### Computed band gap, electron affinity and ionisation energy for a set of films that contain selenium

The following table holds results for 12 films that contain selenium, namely their band gap, electron affinity and ionisation energy. These were computed with revTPSS in VASP 6.6.1. The calculations start from structures that were relaxed earlier with PBE.

| crystal | crystal structure | film | band gap (eV) | electron affinity (eV) | ionisation energy (eV) |
|---|---|---|---|---|---|
| PbSe(110) | rock salt | 11.0 Å | 0.20 | 4.3 | 4.5 |
| Lu2Sc2SeO5(001) | – | 12 Å, Se at the surface | 0.53 | 4.4 | 4.9 |
| CdPbTeSe(11-20) | R3m | 8.7 Å | 1.78 | 3.4 | 5.2 |
| Li4SeS(11-20) | R-3m | 4.2 Å | 3.56 | 1.7 | 5.2 |
| GeSe2(100) | Fdd2 | 6.9 Å | 1.25 | 4.2 | 5.4 |
| Cd3TeSeS(100) | Imm2 | 8.9 Å | 1.32 | 4.2 | 5.5 |
| ZnHg4Se5(11-20) | R3m | 4.4 Å | 1.42 | 4.1 | 5.6 |
| In2CdSe4(101) | I-42m | 10.6 Å | 1.20 | 4.7 | 5.9 |
| Cd2SeS(11-20) | P3m1 | 8.6 Å | 1.85 | 4.2 | 6.0 |
| Mg2SeS(11-20) | P3m1 | 10.4 Å | 3.31 | 3.1 | 6.4 |
| Si5Se2O8(0001) | – | 9 Å, Se at the surface | 2.64 | 3.9 | 6.6 |
| Y2Al2SeO5(11-20) | – | 11 Å, Se at the surface | 2.79 | 4.3 | 7.1 |

The band gap ranges from 0.20 eV for PbSe(110) to 3.56 eV for Li4SeS(11-20). Across most of the table, the crystals with a larger electron affinity are the ones with a smaller band gap. This does not hold for Y2Al2SeO5(11-20) and ZnHg4Se5(11-20). Although Y2Al2SeO5(11-20) has the larger electron affinity of the two (4.3 eV against 4.1 eV), its band gap is larger, at 2.79 eV against 1.42 eV. Another case that does not follow the tendency is In2CdSe4(101) compared with PbSe(110). With 4.7 eV, In2CdSe4(101) has the larger electron affinity of the two, against 4.3 eV for PbSe(110), but its band gap of 1.20 eV is larger than the 0.20 eV found for PbSe(110). Among the crystals, 4 contain sulfur. Their mean band gap is 2.51 eV, compared with 1.48 eV for the remaining ones.